Computed band gaps of crystals of space group R3m that contain sulfur

This table gives the band gaps of 11 crystals of space group R3m that contain sulfur. The values come from LDA calculations run in GPAW 26.7.0. A prior relaxation with r2SCAN provided the structures for these calculations. The column with the mean atomic mass comes from the formula alone.

```
crystal,band gap (eV),mean atomic mass (u)
CdZnS2,1.06,60.48
MgZn3SeS3,1.83,49.45
MgZnS2,2.23,38.45
ZnAlSbS,0.00,61.55
InCdAsS,0.00,83.55
ZnAlPS,1.87,38.85
ZnAlAsS,1.10,49.84
Zn3CdSeS3,1.24,60.46
Sn4SeSO6,1.54,56.82
GeSnSeS,0.30,75.59
MgZnSeS,1.72,50.18
```

Consider the series ZnAlPS 1.87 eV, ZnAlAsS 1.10 eV, ZnAlSbS 0.00 eV. One element moves down its group, and the band gap falls at every step. Crystals with a larger band gap mostly have a lower mean atomic mass. This is a tendency, and exceptions occur.

Sn4SeSO6 and ZnAlAsS form an exception. The band gap of Sn4SeSO6 is 1.54 eV, against 1.10 eV for ZnAlAsS. The mean atomic mass of Sn4SeSO6 is 56.82 u, which is higher than the 49.84 u of ZnAlAsS. Split the table by whether the crystals contain magnesium. The 3 that do have a mean band gap of 1.93 eV. The others average 0.89 eV.

Measured band gaps are usually larger than those calculated with LDA.